Computed energy above the bulk and band gap for a set of sheets that contain bismuth

Here the energy above the bulk and band gap of 12 sheets that contain bismuth are shown. Each value was calculated in VASP, with r2SCAN+D3(BJ) as the method.

| crystal | form | energy above the bulk (J/m²) | band gap (eV) |
|---|---|---|---|
| NbIr2BiS8 | single layer | 0.37 | 0.374 |
| BiSbTe3 | 3 layers | 0.33 | 0.605 |
| BiSb3Te5Se | 2 layers | 0.33 | 0.590 |
| Bi3SbTe4S2 | single layer | 0.32 | 1.186 |
| BiSbSe3 | 2 layers | 0.32 | 0.644 |
| InBi2SbTe6 | single layer | 0.32 | 0.752 |
| Bi3SbTe6 | 2 layers | 0.32 | 0.809 |
| BiSb5Te9 | 2 layers | 0.32 | 0.657 |
| Bi2Sb2Te5S | 2 layers | 0.32 | 0.668 |
| Bi5SbTe9 | 2 layers | 0.31 | 0.844 |
| AgBiP2Se6 | 3 layers | 0.30 | 1.739 |
| BiTeI | single layer | 0.24 | 1.872 |

The largest band gap in the table is found for BiTeI (1.872 eV), and the smallest band gap for NbIr2BiS8 (0.374 eV). In general, the band gap tends to be smaller where the energy above the bulk is higher. This is a tendency, not a strict rule. The trend does not hold everywhere. Compared with Bi5SbTe9, Bi3SbTe4S2 has a higher energy above the bulk (0.32 J/m² against 0.31 J/m²), but its band gap is larger (1.186 eV against 0.844 eV). When the mean band gap is taken separately, 0.751 eV is obtained for the 9 crystals that contain antimony and 1.328 eV for the others.